### Point defects in crystals that contain nickel: density of states near the Fermi level and defect formation energy

For each of 12 point defects in crystals that contain nickel the table gives density of states near the Fermi level and defect formation energy from PBEsol calculations run in the unnamed code.

```
crystal,crystal structure,defect,DOS within 0.4 eV of the Fermi level (states/eV per atom),defect formation energy (eV)
SrNi2Ge,P6_3/mmc,"Ge-on-Ni antisite, cell of 32 atoms",0.6,0.14
NiBi,NiAs type,"Ni vacancy, cell of 31 atoms",0.6,0.20
NiPd2PtSi4,Pm,"Pd-on-Pt antisite (site 1 of 2), cell of 32 atoms",0.3,0.27
ThNi2,cubic Laves,"B interstitial, cell of 25 atoms",0.9,0.52
Ni2AsP,C2/m,"As vacancy, cell of 31 atoms",0.5,1.00
Al3CoNi2,P-3m1,"Ni vacancy, cell of 35 atoms",0.6,1.06
NiSb2,Pnnm,"Ni vacancy, cell of 23 atoms",0.5,1.56
Zn2Ni2SbAs,P4mm,"Sb vacancy, cell of 23 atoms",0.5,1.70
FeNi4Pd2Pt,Pmm2,"Fe vacancy, −0.5% biaxial strain in the (010) plane, cell of 31 atoms",1.2,1.88
CoNiB,Ima2,"O interstitial, cell of 25 atoms",0.8,2.20
Ni4SiGe3,Pm,"Si vacancy, cell of 31 atoms",0.3,2.38
Ni3PtSi4,Pm,"Si-on-Ni antisite (site 3 of 3), cell of 32 atoms",0.3,2.83
```

No crystal in the table exceeds the Si-on-Ni antisite in Ni3PtSi4 in defect formation energy (2.83 eV), and none falls below the Ge-on-Ni antisite in SrNi2Ge (0.14 eV). No pattern connecting density of states near the Fermi level and defect formation energy emerges from this table. The defects are neutral, and their energies are for atoms exchanged with the pure elements.